## Table of bulk modulus and maximum zone-centre phonon frequency without LO shift for crystals of space group Pm

The following table gives the bulk modulus and maximum zone-centre phonon frequency without LO shift of 14 crystals of space group Pm. The values are results of PET-OMat-S calculations carried out in UPET 0.3.1.

| crystal | bulk modulus (GPa) | max. phonon at Γ, no LO shift (cm⁻¹) |
|---|---|---|
| TaNbV2N4 | 330 | 707.98 |
| CoNiRu6Si4 | 233 | 389.86 |
| Ir4Si3Ge | 198 | 411.32 |
| HfNb3Si4 | 178 | 439.85 |
| Zr3CoNi4Si4 | 161 | 444.88 |
| Ti2PtIrSi4 | 160 | 464.36 |
| Hf3Ni4Si | 154 | 311.82 |
| Ti4CoPt3Si8 | 135 | 434.98 |
| ZrNb2PdSi4 | 133 | 420.08 |
| ScVAlAs | 97 | 387.19 |
| GaIn5P6 | 61 | 331.29 |
| Al2GaSb2As | 51 | 335.70 |
| Ca2Ga3Ag3 | 50 | 189.91 |
| Zn3CdTe3S | 44 | 276.74 |

Of the crystals in the table, TaNbV2N4 has the highest maximum zone-centre phonon frequency without LO shift, at 707.98 cm⁻¹, and Ca2Ga3Ag3 the lowest, at 189.91 cm⁻¹. On the whole, the maximum zone-centre phonon frequency without LO shift is higher where the bulk modulus is higher. The tendency fails for CoNiRu6Si4 relative to Ti2PtIrSi4: the bulk modulus is higher for CoNiRu6Si4 (233 GPa, as against 160 GPa), whereas the maximum zone-centre phonon frequency without LO shift is lower (389.86 cm⁻¹, as against 464.36 cm⁻¹). The same holds for Hf3Ni4Si relative to ScVAlAs. Its bulk modulus is higher (154 GPa against 97 GPa), while its maximum zone-centre phonon frequency without LO shift is lower (311.82 cm⁻¹ against 387.19 cm⁻¹). Averaged over the 3 crystals that contain niobium, the maximum zone-centre phonon frequency without LO shift is 522.64 cm⁻¹, against 361.64 cm⁻¹ for the others.